Each row gives one of 10 crystals of space group P6/mmm that contain silicon, with the transverse speed of sound, longitudinal speed of sound, Young's modulus and lattice parameter a calculated with MACE-MPA-0 in MACE.

| crystal | transverse speed of sound (km/s) | longitudinal speed of sound (km/s) | Young's modulus (GPa) | a (Å) |
|---|---|---|---|---|
| GdRu3Si2 | 2.66 | 5.425 | 165 | 5.67 |
| YMn6Si2Ge2Sn2 | 3.31 | 5.559 | 191 | 5.23 |
| YMn6Si4Ge2 | 3.61 | 6.029 | 200 | 5.07 |
| NdMn6Si6 | 3.57 | 6.138 | 192 | 5.05 |
| ZrFe6Si6 | 4.02 | 6.933 | 250 | 4.88 |
| VCo6Si6 | 3.96 | 7.130 | 253 | 4.84 |
| ZrNi6Si6 | 4.10 | 7.140 | 269 | 4.90 |
| MgCo6Si6 | 3.95 | 7.170 | 234 | 4.90 |
| NbCo6Si6 | 4.00 | 7.249 | 274 | 4.86 |
| ZrCo6Si6 | 4.04 | 7.273 | 271 | 4.89 |

GdRu3Si2 has the largest lattice parameter a in the table (5.67 Å). The smallest belongs to VCo6Si6 (4.84 Å). Crystals with a higher Young's modulus tend to have a smaller lattice parameter a, though not in every case.

ZrNi6Si6 has a higher Young's modulus than ZrFe6Si6 (269 GPa against 250 GPa). Its lattice parameter a, at 4.90 Å, is nevertheless larger than the 4.88 Å of ZrFe6Si6. Averaged over the 4 crystals that contain cobalt, the lattice parameter a is 4.87 Å, against 5.13 Å for the rest.